Calculated density of states near the Fermi level and work function for films that contain carbon

The table gives calculated density of states near the Fermi level and work function for 7 films that contain carbon. The calculations were done in SIESTA at the WC level. The structures we used were relaxed beforehand with a different method, r2SCAN.

```json
[
  {"crystal": "Y2C(10-11)", "crystal structure": "R-3m", "film": "6.1 Å", "DOS within 0.2 eV of the Fermi level (states/eV per atom)": 1.45, "work function (eV)": 1.726},
  {"crystal": "Ta3CN2(010)", "crystal structure": "Amm2", "film": "13.5 Å", "DOS within 0.2 eV of the Fermi level (states/eV per atom)": 0.39, "work function (eV)": 4.372},
  {"crystal": "LiC6(10-10)", "crystal structure": "P6/mmm", "film": "11.2 Å", "DOS within 0.2 eV of the Fermi level (states/eV per atom)": 0.28, "work function (eV)": 5.472},
  {"crystal": "TaNbC2(11-20)", "crystal structure": "R-3m", "film": "7.9 Å", "DOS within 0.2 eV of the Fermi level (states/eV per atom)": 0.47, "work function (eV)": 3.714},
  {"crystal": "Nb2Cr2CN(110)", "crystal structure": "P4mm", "film": "8.6 Å", "DOS within 0.2 eV of the Fermi level (states/eV per atom)": 0.62, "work function (eV)": 4.002},
  {"crystal": "TiMoC2(11-20)", "crystal structure": "R-3m", "film": "4.5 Å", "DOS within 0.2 eV of the Fermi level (states/eV per atom)": 0.41, "work function (eV)": 4.082},
  {"crystal": "HfTaNbC3(010)", "crystal structure": "Imm2", "film": "4.5 Å", "DOS within 0.2 eV of the Fermi level (states/eV per atom)": 0.39, "work function (eV)": 3.212}
]
```

Most of the time, the crystals whose density of states near the Fermi level is higher are the ones whose work function is smaller. One case that goes against this is Nb2Cr2CN(110) compared with HfTaNbC3(010). With a density of states near the Fermi level of 0.62 states/eV per atom against 0.39 states/eV per atom, Nb2Cr2CN(110) has the higher density of states near the Fermi level, but its work function of 4.002 eV is larger than the 3.212 eV of HfTaNbC3(010). Of all the crystals in the table, Y2C(10-11) has the highest density of states near the Fermi level (1.45 states/eV per atom) and LiC6(10-10) the lowest (0.28 states/eV per atom).